### Calculated Poisson's ratio and formation energy of crystals of space group F-43m

For 8 crystals of space group F-43m, the Poisson's ratio and formation energy were calculated with LDA using CP2K. The results are given below.

```
crystal      Poisson's ratio  formation energy (eV/atom)
RbKAlAgF6             0.3823                     −2.9640
TiSiO4                0.4019                     −3.0749
SnSiO4                0.3938                     −2.1091
CsRbAgSbCl6           0.3474                     −1.4609
ZrSiO4                0.4164                     −3.1794
SiCO4                 0.3391                     −1.8685
SiGeO4                0.3551                     −2.3476
ZnIn4CdO8             0.3513                     −1.6792
```

At 0.4164, the Poisson's ratio of ZrSiO4 is the highest in the set. That of SiCO4, 0.3391, is the lowest. In most cases, a higher Poisson's ratio goes with a lower formation energy. The tendency does not hold for SnSiO4 and RbKAlAgF6. The Poisson's ratio of SnSiO4 is higher, 0.3938 against 0.3823, but its formation energy, −2.1091 eV/atom, is higher than that of RbKAlAgF6, −2.9640 eV/atom.